Here we collect 9 sheets that contain sulfur. For each, the band gap and ionisation energy were calculated with LDA, using GPAW.

| crystal | form | band gap (eV) | ionisation energy (eV) |
|---|---|---|---|
| MoTeS | 4 layers | 0.000 | 5.3 |
| Hf2Se3S | single layer | 0.353 | 5.7 |
| Hf3Se5S | single layer | 0.390 | 5.7 |
| Sb4Te3S3 | single layer | 0.593 | 5.2 |
| Sn8TeSe4S3 | single layer | 0.637 | 4.3 |
| MoS2 | 4 layers | 0.855 | 5.5 |
| WS2 | 5 layers | 0.938 | 5.3 |
| Ge4SeS3 | single layer | 1.060 | 4.6 |
| Pt2SnTe2Se2S2 | single layer | 1.275 | 5.8 |

For this set of crystals, the ionisation energy and the band gap vary without any clear link between them. For the band gap, the two extremes are Pt2SnTe2Se2S2, at 1.275 eV, and MoTeS, at 0.000 eV.